Log entry, films that contain zinc: mean nearest-neighbour distance and surface energy

For this entry we calculated the mean nearest-neighbour distance and surface energy of 10 films that contain zinc, using SevenNet-0 as implemented in SevenNet.

```json
[
  {"crystal": "Zn3CdO4(010)", "crystal structure": "Cm", "film": "6.6 Å", "mean nearest-neighbour distance (Å)": 1.96, "surface energy (J/m²)": 0.71},
  {"crystal": "ZnCuSe2(11-20)", "crystal structure": "R3m", "film": "7.9 Å", "mean nearest-neighbour distance (Å)": 2.39, "surface energy (J/m²)": 0.34},
  {"crystal": "Ba2ZnMoO6(110)", "crystal structure": "Fm-3m", "film": "11.6 Å", "mean nearest-neighbour distance (Å)": 2.12, "surface energy (J/m²)": 0.66},
  {"crystal": "Zn3GeO4(11-20)", "crystal structure": "R3m", "film": "6.8 Å", "mean nearest-neighbour distance (Å)": 1.92, "surface energy (J/m²)": 0.39},
  {"crystal": "Zn3HgS4(010)", "crystal structure": "Cm", "film": "7.7 Å", "mean nearest-neighbour distance (Å)": 2.33, "surface energy (J/m²)": 0.29},
  {"crystal": "Zn3CdHgS5(11-20)", "crystal structure": "R3m", "film": "3.9 Å", "mean nearest-neighbour distance (Å)": 2.34, "surface energy (J/m²)": 0.23},
  {"crystal": "Mg4ZnO5(010)", "crystal structure": "Immm", "film": "6.3 Å", "mean nearest-neighbour distance (Å)": 2.12, "surface energy (J/m²)": 0.85},
  {"crystal": "ZnCdTe2(11-20)", "crystal structure": "P3m1", "film": "6.6 Å", "mean nearest-neighbour distance (Å)": 2.68, "surface energy (J/m²)": 0.16},
  {"crystal": "ZnGeP2(110)", "crystal structure": "I-42d", "film": "3.9 Å", "mean nearest-neighbour distance (Å)": 2.30, "surface energy (J/m²)": 0.49},
  {"crystal": "ZnCdO2(11-20)", "crystal structure": "R3m", "film": "5.0 Å", "mean nearest-neighbour distance (Å)": 1.97, "surface energy (J/m²)": 0.65}
]
```

On the whole, the surface energy goes down as the mean nearest-neighbour distance goes up. Expect some exceptions. For Mg4ZnO5(010) and Zn3GeO4(11-20) the rule breaks down. The mean nearest-neighbour distance is 2.12 Å for Mg4ZnO5(010) and 1.92 Å for Zn3GeO4(11-20), while the surface energy is 0.85 J/m² for Mg4ZnO5(010) and 0.39 J/m² for Zn3GeO4(11-20), so the surface energy of Mg4ZnO5(010) is higher. The largest mean nearest-neighbour distance belongs to ZnCdTe2(11-20), with 2.68 Å, and the smallest mean nearest-neighbour distance to Zn3GeO4(11-20), with 1.92 Å.